For 15 crystals that contain magnesium, I calculated the volume per atom and density with MACE-MPA-0 in MACE 0.3.16. The results are in the table below. Unlike the other columns, the mean atomic mass is taken from the formula rather than from the calculations.

| crystal | structure | volume per atom (Å³) | density (g/cm³) | mean atomic mass (u) |
|---|---|---|---|---|
| Mg4CoNiIr10B4 | P4/m | 12.841 | 14.1 | 109 |
| SrMg2Sb2 | P-3m1 | 30.714 | 4.1 | 76 |
| Mg3CdTe3S | Pmm2 | 32.037 | 3.9 | 75 |
| Mg2InCuSe4 | Cm | 26.219 | 4.3 | 68 |
| CaMg2Sb2 | P-3m1 | 28.948 | 3.8 | 66 |
| MgZn2 | cubic Laves | 16.588 | 5.2 | 52 |
| MgSiAs2 | R-3m | 18.785 | 4.5 | 51 |
| Mg2Zn2SeS3 | Amm2 | 22.588 | 3.3 | 44 |
| Mg2CdSnO4 | P4/mmm | 12.891 | 5.5 | 43 |
| SrMg3 | Fm-3m | 28.178 | 2.4 | 40 |
| Mg3Sn2O7 | Cmc2_1 | 11.473 | 5.1 | 35 |
| MgGa2O4 | R3m | 10.646 | 5.1 | 33 |
| Mg3Zn2O5 | Immm | 9.869 | 4.8 | 28 |
| MgSc2GeO6 | P4/mmm | 10.509 | 4.5 | 28 |
| KMgScH6 | P-6m2 | 10.246 | 2.1 | 13 |

The volume per atom and the mean atomic mass tend to rise together: crystals with a larger volume per atom mostly show a higher mean atomic mass. For SrMg3 and Mg4CoNiIr10B4 the tendency is reversed. The volume per atom is 28.178 Å³ for SrMg3 and 12.841 Å³ for Mg4CoNiIr10B4, while the mean atomic mass is 40 u and 109 u, so that the mean atomic mass of SrMg3 is lower despite its larger volume per atom.

The mean volume per atom is 11.078 Å³ for the 5 crystals that contain oxygen, against 22.714 Å³ for the rest. Mg4CoNiIr10B4 and Mg2CdSnO4 have nearly the same volume per atom (12.841 Å³ and 12.891 Å³) but clearly different values of mean atomic mass (109 u and 43 u). At 32.037 Å³, the volume per atom of Mg3CdTe3S is the largest in the table. That of Mg3Zn2O5, at 9.869 Å³, is the smallest.